Here are 11 crystals of three elements. The columns show degree of spin polarisation near the Fermi level, mean nearest-neighbour distance and maximum atomic spin moment. These are calculated values. The method is PBEsol, and the program is the unnamed code.

| crystal | structure | degree of spin polarisation (%) | mean nearest-neighbour distance (Å) | max. spin moment of an atom (μB) |
|---|---|---|---|---|
| Nd2CuO4 | I4/mmm | 95 | 2.146 | 2.75 |
| CdCoO2 | P4/nmm | 95 | 2.062 | 2.42 |
| Er3InN | Pm-3m | 93 | 2.576 | 2.56 |
| KDyTe2 | R-3m | 92 | 3.173 | 4.75 |
| Nd2NiO4 | I4/mmm | 91 | 2.123 | 2.70 |
| EuZn2Sb2 | P-3m1 | 91 | 2.783 | 6.79 |
| Ce2CuO4 | I4/mmm | 81 | 2.170 | 0.57 |
| FeCo3B4 | Pm | 45 | 1.952 | 0.81 |
| Co3InN | Pm-3m | 30 | 2.052 | 0.80 |
| CoIr2Ru | Cm | 13 | 2.598 | 1.14 |
| Gd2CuO4 | I4/mmm | 9 | 2.116 | 6.77 |

Consider the crystals that contain cobalt. There are 4 of them. On average their degree of spin polarisation near the Fermi level is 46 %, against 79 % for the others. There is no clear trend between the degree of spin polarisation near the Fermi level and the maximum atomic spin moment. High and low values are mixed.